Calculations with r2SCAN in VASP supplied the densities of states near the Fermi level shown below for 8 crystals of space group Amm2 that contain tin. The crystal structures had previously been relaxed with PBEsol. Mean atomic masses are derived from the formulae, not from the calculations.

| crystal | mean atomic mass (u) | DOS within 0.2 eV of the Fermi level (states/eV per atom) |
|---|---|---|
| Ni5AuSn2 | 91.0 | 0.576 |
| Ag5AuSn2 | 121.7 | 0.253 |
| Ca2AgSn | 76.7 | 0.412 |
| Ni3Cu3Sn2 | 75.5 | 0.501 |
| Ni3Ag3Sn2 | 92.1 | 0.524 |
| Ni3Au3Sn2 | 125.6 | 0.565 |
| NiCu2Sn | 76.1 | 0.409 |
| NiCu2Ag3Sn2 | 93.4 | 0.391 |

- No crystal in the table exceeds the density of states near the Fermi level of Ni5AuSn2, which is 0.576 states/eV per atom, and none falls below that of Ag5AuSn2, which is 0.253 states/eV per atom.
- The density of states near the Fermi level and the mean atomic mass show no clear relation in this table.
- The density of states near the Fermi level increases steadily along the series Ni3Cu3Sn2 0.501 states/eV per atom, Ni3Ag3Sn2 0.524 states/eV per atom, Ni3Au3Sn2 0.565 states/eV per atom, in which one element is replaced by the next below it in its group.
- Crystals that contain silver, 4 in number, show a mean density of states near the Fermi level of 0.395 states/eV per atom, compared with 0.513 states/eV per atom for the rest.